I've put the minimum direct gaps of 12 crystals of space group C2 into the table below. The figures come from LDA calculations run in GPAW. I should mention that the crystal structures were relaxed beforehand with r2SCAN, not with the method used here. I worked out the mean atomic mass from each formula, so it isn't a product of the calculations.

| crystal | mean atomic mass (u) | minimum direct gap (eV) |
|---|---|---|
| Lu3Y3Ta2O14 | 62.6 | 3.550 |
| Ga5As2P3 | 59.1 | 1.127 |
| La3Y3Ta2O14 | 57.7 | 3.782 |
| Si5Ge7 | 54.1 | 0.826 |
| CdGe2SnO7 | 44.4 | 1.995 |
| AlGa2P3 | 43.2 | 1.529 |
| GeSnO4 | 42.6 | 2.451 |
| Y3Ta2Al3O14 | 42.4 | 3.526 |
| Sc2In2N3F3 | 41.9 | 1.900 |
| LuYSi2O7 | 39.3 | 4.596 |
| Sc6AlGaN8 | 29.9 | 0.456 |
| Ga3AsP2O12 | 29.9 | 3.885 |

The minimum direct gap is largest for LuYSi2O7, at 4.596 eV, and smallest for Sc6AlGaN8, at 0.456 eV. Comparing minimum direct gap with mean atomic mass across these crystals, I find no recognisable pattern. If you take the 7 crystals that contain oxygen, their mean minimum direct gap comes to 3.398 eV, against 1.168 eV for the remainder.